Results for films with (001) faces: density of states near the Fermi level and work function

For 10 films with (001) faces, the density of states near the Fermi level and work function were calculated with PBE, using PySCF. The values are collected below. All structures used here come from an earlier relaxation with PBEsol.

\begin{tabular}{lrrrr}
\hline
crystal & crystal structure & film & DOS within 0.2 eV of the Fermi level (states/eV per atom) & work function (eV) \\
\hline
LaTe(001) & rock salt & 6.4 Å & 0.454 & 3.192 \\
PrN(001) & rock salt & 5.0 Å & 2.395 & 1.774 \\
PbBi2(001) & – & 7 Å, Bi at the surface & 0.628 & 4.499 \\
Ti(001) & fcc & 14.2 Å & 1.889 & 3.784 \\
MoGe2(001) & I4/mmm & 4.1 Å & 1.314 & 4.568 \\
YSb(001) & rock salt & 12.2 Å & 0.124 & 4.273 \\
PbSb2(001) & – & 7 Å, Sb at the surface & 0.697 & 4.789 \\
Ag(001) & fcc & 10.3 Å & 0.250 & 4.189 \\
WMo2Si6(001) & Immm & 9.6 Å & 0.498 & 4.895 \\
Al(001) & fcc & 4.0 Å & 0.526 & 4.726 \\
\hline
\end{tabular}

The density of states near the Fermi level ranges from 0.124 states/eV per atom for YSb(001) up to 2.395 states/eV per atom for PrN(001). In this table the work function and the density of states near the Fermi level show no clear relation.